Computed density and volume per atom of crystals of three elements

The table lists the density and volume per atom of 13 crystals of three elements, which we calculate with PBE in VASP. We derive the mean atomic mass from the formula, not from the calculations.

| crystal | density (g/cm³) | mean atomic mass (u) | volume per atom (Å³) |
|---|---|---|---|
| Rb2ZrH4 (I-42m) | 2.2 | 38 | 29.06 |
| Na4TmSb (P4/mmm) | 2.7 | 64 | 39.31 |
| NbAl4Ga2 (P6/mmm) | 4.2 | 49 | 19.34 |
| Si3BTe2 (P4mm) | 4.7 | 58 | 20.72 |
| MgZn5O6 (C2) | 5.0 | 37 | 12.35 |
| In4SbAs3 (Cm) | 5.3 | 101 | 31.28 |
| TaInS3 (I4/mcm) | 6.0 | 78 | 21.77 |
| Ba2ZrO3 (P4/mmm) | 7.2 | 69 | 15.94 |
| HfV2N3 (P4mm) | 7.6 | 54 | 11.69 |
| Lu2ScN3 (P-6m2) | 7.7 | 73 | 15.76 |
| HfIrC2 (P6/mmm) | 9.6 | 99 | 17.02 |
| PdRu5Si (P4/mmm) | 10.2 | 91 | 14.94 |
| TiTa3N4 (Pm-3m) | 12.7 | 81 | 10.53 |

Crystals with a higher density mostly have a smaller volume per atom. HfIrC2 and MgZn5O6 run against this tendency: HfIrC2 has the higher density of the two (9.6 g/cm³ against 5.0 g/cm³), yet its volume per atom, 17.02 Å³, is larger than that of MgZn5O6, 12.35 Å³. HfIrC2 has more volume per atom than MgZn5O6, yet it is denser. Its atoms weigh 99 u on average, compared with 37 u for MgZn5O6, and this accounts for the difference. The table places Na4TmSb at the top in volume per atom, with 39.31 Å³, and TiTa3N4 at the bottom, with 10.53 Å³.

Volumes from PBE tend to come out slightly larger than measured ones, which makes the densities slightly too low.